Results for films that contain nickel: net spin moment per atom, mean nearest-neighbour distance, density of states near the Fermi level and surface energy

The table below lists the net spin moment per atom, mean nearest-neighbour distance, density of states near the Fermi level and surface energy of 7 films that contain nickel, all calculated with LDA in SIESTA.

```
crystal,crystal structure,film,net moment per atom (μB),mean nearest-neighbour distance (Å),DOS within 0.2 eV of the Fermi level (states/eV per atom),surface energy (J/m²)
CoNi(11-20),WC type,6.1 Å,1.2,2.339,1.4,3.495
FeNi(110),P4/mmm,3.5 Å,1.8,2.356,1.0,3.336
FeNiPd(010),Imm2,3.5 Å,1.4,2.375,1.4,2.858
CoNi2(0001),CdI2 type,18.0 Å,1.0,2.399,1.2,2.820
NiPd(11-20),R-3m,5.3 Å,0.6,2.434,1.8,2.549
CoNiPd2(110),Pmmm,8.5 Å,0.8,2.463,1.4,2.244
MnNiSb(110),half-Heusler,4.1 Å,1.3,2.366,0.6,1.717
```

The net spin moment per atom ranges from 0.6 μB for NiPd(11-20) up to 1.8 μB for FeNi(110). There is a rough trend that the mean nearest-neighbour distance is smaller where the net spin moment per atom is larger. The trend breaks for FeNiPd(010) and CoNi(11-20). FeNiPd(010) has a net spin moment per atom of 1.4 μB and CoNi(11-20) one of 1.2 μB, yet the mean nearest-neighbour distance is 2.375 Å for FeNiPd(010) and 2.339 Å for CoNi(11-20), so larger for FeNiPd(010).